### Films with (110) faces that contain copper compared by density of states near the Fermi level and net spin moment per atom

Below are density of states near the Fermi level and net spin moment per atom of 9 films with (110) faces that contain copper, calculated with r2SCAN using the unnamed code. The structures were relaxed with PBEsol beforehand.

```
crystal             crystal structure                     film  DOS within 0.2 eV of the Fermi level (states/eV per atom)  net moment per atom (μB)
MnCo2Ni2CuPt2(110)                  –   8 Å, Cu at the surface                                                       0.72                     1.254
Al2CoCu(110)                        –  10 Å, Al at the surface                                                       0.34                     0.154
Ni5Cu2Pd3(110)                      –   9 Å, Cu at the surface                                                       1.12                     0.505
AlCoCu(110)                      I4mm                    4.0 Å                                                       0.67                     0.496
CoCu2(110)                       C2/m                    7.1 Å                                                       0.53                     0.630
CoCuPt2(110)                     Pmmm                    6.5 Å                                                       0.64                     0.691
CoNiCu(110)                      I4mm                    8.7 Å                                                       0.79                     0.856
Al6Co5Ni4Cu5(110)                   –  10 Å, Ni at the surface                                                       0.54                     0.408
NiCuO4(110)                      Imma                    6.0 Å                                                       0.40                     0.167
```

Crystals with a larger net spin moment per atom mostly have a higher density of states near the Fermi level too. MnCo2Ni2CuPt2(110) breaks the pattern relative to Ni5Cu2Pd3(110), with a larger net spin moment per atom (1.254 μB vs 0.505 μB) but a lower density of states near the Fermi level (0.72 states/eV per atom vs 1.12 states/eV per atom). The net spin moment per atom of Ni5Cu2Pd3(110) and AlCoCu(110) is nearly the same, 0.505 μB vs 0.496 μB, while the density of states near the Fermi level is 1.12 states/eV per atom vs 0.67 states/eV per atom.